**Computed ionisation energy and band gap of single layers**

We ran TPSS calculations in VASP on 10 single layers, and the table shows the resulting ionisation energy and band gap. These calculations start from structures that had already been relaxed with rev-vdW-DF2.

<table>
<tr><th>crystal</th><th>ionisation energy (eV)</th><th>band gap (eV)</th></tr>
<tr><td>SnSb2Te4</td><td>4.9</td><td>0.7</td></tr>
<tr><td>TlAuI4</td><td>6.0</td><td>0.8</td></tr>
<tr><td>Sb2Se3</td><td>5.2</td><td>0.9</td></tr>
<tr><td>CoCl2</td><td>6.6</td><td>1.0</td></tr>
<tr><td>WTe2</td><td>4.7</td><td>1.1</td></tr>
<tr><td>GeS</td><td>5.0</td><td>1.7</td></tr>
<tr><td>WMoS4</td><td>5.9</td><td>1.8</td></tr>
<tr><td>CrBr3</td><td>6.5</td><td>1.9</td></tr>
<tr><td>GeSn3O4</td><td>5.5</td><td>2.9</td></tr>
<tr><td>BN</td><td>5.8</td><td>4.8</td></tr>
</table>

No clear trend links the ionisation energy to the band gap in the data shown here.